The numbers in this table are calculated, not measured: band gaps for 7 crystals that contain lanthanum, from DD-RSH-CAM runs in VASP. All geometries had been relaxed with HSE06 before this step. The column for mean atomic mass is just taken from the formula, no calculation involved.

\begin{tabular}{lrr}
\hline
crystal & mean atomic mass (u) & band gap (eV) \\
\hline
LaLuAl2O6 (P-3m1) & 46.4 & 6.420 \\
LaGaO3 (cubic perovskite) & 51.3 & 5.549 \\
Ba2LaTaO6 (C2/m) & 69.1 & 6.263 \\
LaAuO2 (Pnnm) & 92.0 & 4.023 \\
LaAuS2 (Pnnm) & 100.0 & 2.779 \\
LaAuSe2 (Pnnm) & 123.5 & 2.583 \\
LaAuTe2 (Pnnm) & 147.8 & 2.155 \\
\hline
\end{tabular}

Roughly speaking, mean atomic mass runs against band gap: a larger band gap mostly goes with a lower mean atomic mass. Ba2LaTaO6 and LaGaO3 don't fit this. The band gap of Ba2LaTaO6 is larger (6.263 eV vs. 5.549 eV), but its mean atomic mass of 69.1 u is higher than the 51.3 u of LaGaO3. The 4 crystals that contain gold have a mean band gap of 2.885 eV. For the others the mean is 6.077 eV.